We calculated the Debye temperature, Poisson's ratio, effective hole mass and shear modulus of 12 crystals that contain aluminium with r2SCAN in the unnamed code. The table collects the results.

| crystal | elastic Debye temperature (K) | Poisson's ratio | hole mass (mₑ) | shear modulus (GPa) |
|---|---|---|---|---|
| TiAl2O5 (Cmcm) | 813 | 0.28 | 1.05 | 104.81 |
| Al3In3SbAs3P2 (P31m) | 314 | 0.28 | 0.22 | 35.04 |
| AlInP2 (I-42d) | 396 | 0.27 | 0.29 | 42.45 |
| Al3Ga2InP6 (P31m) | 454 | 0.26 | 0.34 | 48.92 |
| Al2GaInSb4 (P-4m2) | 261 | 0.26 | 0.13 | 29.92 |
| Al4GeSb2Se (I-42m) | 324 | 0.26 | 0.24 | 33.52 |
| Al2BiAs (P-4m2) | 282 | 0.25 | 0.13 | 33.93 |
| Al3SbAs2 (P3m1) | 361 | 0.25 | 0.26 | 39.71 |
| Al5Ga3Sb4As4 (Cm) | 310 | 0.25 | 0.21 | 34.70 |
| AlIn2N3 (Immm) | 608 | 0.25 | 0.54 | 124.80 |
| Sc4AlN5 (Immm) | 926 | 0.20 | 0.38 | 164.90 |
| ScAl2GaN4 (P4/mmm) | 941 | 0.20 | 0.36 | 181.05 |

The crystals with a higher Debye temperature mostly also have a larger effective hole mass. ScAl2GaN4 runs against this tendency: its Debye temperature is higher than that of TiAl2O5 (941 K vs. 813 K), but its effective hole mass is smaller (0.36 mₑ vs. 1.05 mₑ). Averaged over the 5 crystals that contain antimony, the effective hole mass is 0.21 mₑ. The remaining crystals average 0.44 mₑ.